**The mean nearest-neighbour distance and surface energy of films that contain scandium**

What follows is a table of 13 films that contain scandium with their mean nearest-neighbour distance and surface energy, each value calculated with SevenNet-l3i5+D3(BJ) in SevenNet 0.13.0.

| crystal | crystal structure | film | mean nearest-neighbour distance (Å) | surface energy (J/m²) |
|---|---|---|---|---|
| Sc2O3(11-20) | R3m | 10.2 Å | 2.0081 | 1.02 |
| ScZnInO4(11-20) | R3m | 3.4 Å | 1.9739 | 1.05 |
| BaScIO2(100) | Cmcm | 9.1 Å | 2.3948 | 1.11 |
| ScInCdO4(11-20) | R3m | 6.8 Å | 2.0880 | 1.15 |
| YSc2In3N6(100) | C2/m | 13.9 Å | 2.2736 | 1.34 |
| ScInO3(0001) | R-3 | 9.7 Å | 2.0731 | 1.34 |
| CuScO2(11-20) | P6_3/mmc | 4.8 Å | 1.8830 | 1.41 |
| ScTaO4(001) | P2/c | 5.2 Å | 1.9080 | 1.44 |
| LuScNi2Sb2(11-20) | R3m | 4.3 Å | 2.5461 | 1.61 |
| ScAlO3(11-20) | R3m | 9.6 Å | 1.8787 | 1.66 |
| ScGaIn2N4(11-20) | R-3m | 4.8 Å | 2.1081 | 1.96 |
| ScAl3N4(010) | Cm | 8.1 Å | 1.8710 | 2.11 |
| YSc2In2N5(100) | C2/m | 4.7 Å | 2.1015 | 2.25 |

In this set of crystals, knowing the mean nearest-neighbour distance tells you little about the surface energy. Although the mean nearest-neighbour distance of ScInCdO4(11-20) (2.0880 Å) is close to that of ScGaIn2N4(11-20) (2.1081 Å), the two crystals are quite far apart in surface energy, with 1.15 J/m² against 1.96 J/m². The surface energy ranges from 1.02 J/m² for Sc2O3(11-20) up to 2.25 J/m² for YSc2In2N5(100). The mean surface energy is 1.92 J/m² for the 4 crystals that contain nitrogen and 1.31 J/m² for all the others.